The mean nearest-neighbour distance and density below were calculated for 9 crystals that contain molybdenum with PBEsol, using VASP. Mean atomic mass is fixed by the formula and is not a result of the calculations.

```
crystal            mean nearest-neighbour distance (Å)  density (g/cm³)  mean atomic mass (u)
ZrCrMo2 (P2/m)                                    2.65              8.9                  83.8
NiMo (WC type)                                    2.62              9.9                  77.3
NiMo (P4/mmm)                                     2.61             10.1                  77.3
KMo3S3 (P6_3/m)                                   2.59              4.8                  60.4
Zr5MoN6 (P-6m2)                                   2.24              7.7                  53.0
WMoC2 (P6_3/mmc)                                  2.19             12.2                  76.0
Hf2WMo3N6 (P3m1)                                  2.18             12.2                  76.1
Ba2MnMoO6 (Fm-3m)                                 2.14              6.7                  52.2
Hf2TiMoO8 (Cm)                                    1.93              6.5                  52.4
```

On the whole, the mean nearest-neighbour distance is larger where the mean atomic mass is higher. Compare Hf2WMo3N6 and KMo3S3: the mean atomic mass of Hf2WMo3N6 is higher (76.1 u against 60.4 u), but its mean nearest-neighbour distance is smaller (2.18 Å against 2.59 Å). ZrCrMo2 has the largest mean nearest-neighbour distance in the table, 2.65 Å, and Hf2TiMoO8 the smallest mean nearest-neighbour distance, 1.93 Å.